Crystals that contain gallium: volumes per atom

The table below lists the volumes per atom of 13 crystals that contain gallium, calculated with PBEsol in VASP 6.6.1. No calculation was needed for the mean atomic mass, which is obtained from the formula.

```
crystal           volume per atom (Å³)  mean atomic mass (u)
Nb5CrGa2 (P-4m2)                 16.03                 82.00
LiGaCo2O4 (C2/m)                  9.37                 32.32
GaIn2Te3 (P-3m1)                 27.62                113.69
ScGaN2 (Pna2_1)                  12.66                 35.67
GaAlP2 (Pmm2)                    20.29                 39.66
AlGaAsP (Fmm2)                   21.50                 50.65
GaCu2BiSe4 (I-4)                 24.26                 90.21
Al2Ga4SbN5 (Pm)                  13.33                 43.72
GaInAgPt (F-43m)                 17.28                121.87
GaInSbP (P3m1)                   26.98                 84.32
AlGaIn4As6 (Cm)                  26.28                 83.79
Ga3BiP2 (P3m1)                   23.59                 80.02
Ga2Sb2As3P (R3m)                 26.25                 79.84
```

The volume per atom ranges from 9.37 Å³ for LiGaCo2O4 to 27.62 Å³ for GaIn2Te3. If the crystals are compared in pairs, the one with the larger volume per atom usually also has the higher mean atomic mass. The trend does not hold everywhere. Compare Ga2Sb2As3P and GaInAgPt, with a volume per atom of 26.25 Å³ and 17.28 Å³ respectively. Although Ga2Sb2As3P has the larger volume per atom, its mean atomic mass of 79.84 u is lower than the 121.87 u found for GaInAgPt. Of the crystals in the table, 4 contain indium. Their mean volume per atom is 24.54 Å³, whereas that of the rest is 18.59 Å³.